Crystals of space group P4/mmm: density of states near the Fermi level and Fermi velocity

We begin with a table of 11 crystals of space group P4/mmm and their density of states near the Fermi level and Fermi velocity. The values come from calculations with LDA (VWN), carried out in FLEUR MaX-R8.1. Before these calculations, the structures had been relaxed with another method, PBEsol. The mean atomic mass in the table is not a result of the calculations. It follows directly from the formula.

| crystal | DOS within 0.2 eV of the Fermi level (states/eV per atom) | mean Fermi velocity (×10⁵ m/s) | mean atomic mass (u) |
|---|---|---|---|
| Zr2CN | 0.3 | 7.973 | 52 |
| NiCu2Hg | 0.3 | 5.755 | 97 |
| CdPtS2 | 0.3 | 8.762 | 93 |
| ZrTiN2 | 0.4 | 7.481 | 42 |
| ZrNbN2 | 0.4 | 8.842 | 53 |
| HfWCN | 0.5 | 6.449 | 97 |
| Al2CoRu | 0.6 | 3.974 | 53 |
| CoPtSi2 | 0.6 | 5.149 | 78 |
| NbCo2Ru | 1.0 | 3.306 | 78 |
| NiRu | 1.3 | 3.902 | 80 |
| NiAg | 1.5 | 2.506 | 83 |

The density of states near the Fermi level and the Fermi velocity tend to move in opposite directions: where the density of states near the Fermi level is higher, the Fermi velocity is mostly lower. We should not read too much into this tendency. For ZrNbN2 the density of states near the Fermi level is 0.4 states/eV per atom and for NiCu2Hg it is 0.3 states/eV per atom, so ZrNbN2 has the higher density of states near the Fermi level. Its Fermi velocity, however, is higher, at 8.842 ×10⁵ m/s against 5.755 ×10⁵ m/s. On average, the density of states near the Fermi level is 1.0 states/eV per atom for the 3 crystals that contain nickel and 0.5 states/eV per atom for the rest.